# Calculated elastic constant C44, lattice parameter a and maximum zone-centre phonon frequency without LO shift for a set of crystals of space group P3m1 that contain sulfur

Here we give the elastic constant C44, lattice parameter a and maximum zone-centre phonon frequency without LO shift for 19 crystals of space group P3m1 that contain sulfur. These are calculated values, obtained with Stillinger-Weber in LAMMPS.

| crystal | C44 (GPa) | a (Å) | max. phonon at Γ, no LO shift (cm⁻¹) |
|---|---|---|---|
| Zn2Cd4TeS5 | 33 | 4.114 | 436.76 |
| Zn6TeSe4S | 28 | 4.050 | 426.42 |
| Cd4Hg2Se5S | 25 | 4.256 | 339.78 |
| Zn4Cd4Te5S3 | 23 | 4.240 | 438.20 |
| Cd6TeSe4S | 28 | 4.294 | 352.66 |
| Hg6Te3Se2S | 15 | 4.397 | 321.37 |
| Hg4TeS3 | 19 | 4.218 | 341.45 |
| Cd3TeS2 | 29 | 4.254 | 361.90 |
| Hg6Te2Se3S | 16 | 4.352 | 326.12 |
| CdHg7Te2S6 | 20 | 4.212 | 359.23 |
| Cd4Se3S | 31 | 4.238 | 358.77 |
| Zn3Hg3Se2S4 | 24 | 4.049 | 445.57 |
| Hg6Te2SeS3 | 17 | 4.283 | 334.80 |
| Cd3HgSeS3 | 31 | 4.168 | 368.16 |
| Cd2SeS | 33 | 4.200 | 363.13 |
| Zn2Cd4Se5S | 27 | 4.165 | 366.48 |
| Hg3TeS2 | 18 | 4.250 | 337.71 |
| Zn3TeS2 | 27 | 4.040 | 444.95 |
| Cd4HgS5 | 34 | 4.129 | 381.77 |

Sorting the table by maximum zone-centre phonon frequency without LO shift shows the lattice parameter a mostly decreasing as the maximum zone-centre phonon frequency without LO shift increases. Zn4Cd4Te5S3 goes against the trend when set beside Zn2Cd4Se5S. Its maximum zone-centre phonon frequency without LO shift is higher, 438.20 cm⁻¹ against 366.48 cm⁻¹, while its lattice parameter a is larger, 4.240 Å against 4.165 Å. Zn3Hg3Se2S4 has the highest maximum zone-centre phonon frequency without LO shift in the set, at 445.57 cm⁻¹, while the lowest maximum zone-centre phonon frequency without LO shift belongs to Hg6Te3Se2S, at 321.37 cm⁻¹.